# Results for crystals of space group P3m1: effective hole mass and minimum direct gap

For 7 crystals of space group P3m1, the effective hole mass and minimum direct gap were calculated with revPBE, using SIESTA, and are collected in the table. Structural relaxation had been carried out separately, with PBE, prior to these calculations.

```
crystal	hole mass (mₑ)	minimum direct gap (eV)
Si7SnC8	0.60	2.639
LaLuO3	1.14	4.414
SnC	0.20	0.891
Si7GeC8	0.62	3.301
MgZn5Se3S3	0.42	1.803
MgCd5Se3S3	0.34	1.049
SiC	0.57	2.909
```

Where the minimum direct gap is larger, the effective hole mass is usually larger too. An exception is seen for SiC and Si7SnC8: SiC has the larger minimum direct gap of the two (2.909 eV against 2.639 eV), yet its effective hole mass is smaller (0.57 mₑ against 0.60 mₑ). The largest minimum direct gap in the table is found for LaLuO3 (4.414 eV), the smallest for SnC (0.891 eV).